The table lists the band gaps of 6 crystals of space group Pmmn that contain vanadium, calculated with PBE in CP2K. The geometries used here were relaxed with PBEsol in an earlier step. Unlike the other columns, the mean atomic mass follows directly from the formula.

| crystal | band gap (eV) | mean atomic mass (u) |
|---|---|---|
| TiV | 0.000 | 49.4 |
| RbV2O5 | 0.463 | 33.4 |
| KV2O5 | 0.454 | 27.6 |
| V2O5 | 1.804 | 26.0 |
| NaV2O5 | 0.350 | 25.6 |
| LiV2O5 | 0.224 | 23.6 |

The band gap ranges from 0.000 eV for TiV to 1.804 eV for V2O5. Across the table, the band gap says little about the mean atomic mass. In the series LiV2O5 0.224 eV, NaV2O5 0.350 eV, KV2O5 0.454 eV, RbV2O5 0.463 eV, one element moves down a group, and the band gap rises at each step.